Calculations with vdW-DF in SIESTA 5.4.2 give the densities of states near the Fermi level of the 11 crystals that contain tantalum listed below. The mean atomic mass in the table follows from the formula alone and needs no calculation.

| crystal | mean atomic mass (u) | DOS within 0.2 eV of the Fermi level (states/eV per atom) |
|---|---|---|
| TaRuW2 (F-43m) | 162 | 0.831 |
| TaNbW2 (F-43m) | 160 | 0.732 |
| TaNb (P2_1/m) | 137 | 1.458 |
| Ta2Se5 (Cmmm) | 108 | 0.699 |
| TaCo3 (Cu3Au type) | 89 | 1.072 |
| TaHgO3 (cubic perovskite) | 86 | 0.347 |
| ZrTa3C4 (R-3m) | 85 | 0.298 |
| Ta2S5 (Cmmm) | 75 | 0.618 |
| TaAl3 (I4/mmm) | 65 | 0.160 |
| TaAl3Ni2 (P4/mmm) | 63 | 0.409 |
| TaZnO3 (cubic perovskite) | 59 | 0.393 |

There is a tendency for the density of states near the Fermi level to be higher in crystals whose mean atomic mass is higher. The tendency does not hold for ZrTa3C4 and TaAl3Ni2. The mean atomic mass of ZrTa3C4 is higher (85 u against 63 u), but its density of states near the Fermi level is lower (0.298 states/eV per atom against 0.409 states/eV per atom).

TaRuW2 and TaNb also break the trend. The mean atomic mass of TaRuW2 is higher (162 u vs. 137 u), but its density of states near the Fermi level is lower (0.831 states/eV per atom vs. 1.458 states/eV per atom). The density of states near the Fermi level ranges from 0.160 states/eV per atom for TaAl3 to 1.458 states/eV per atom for TaNb.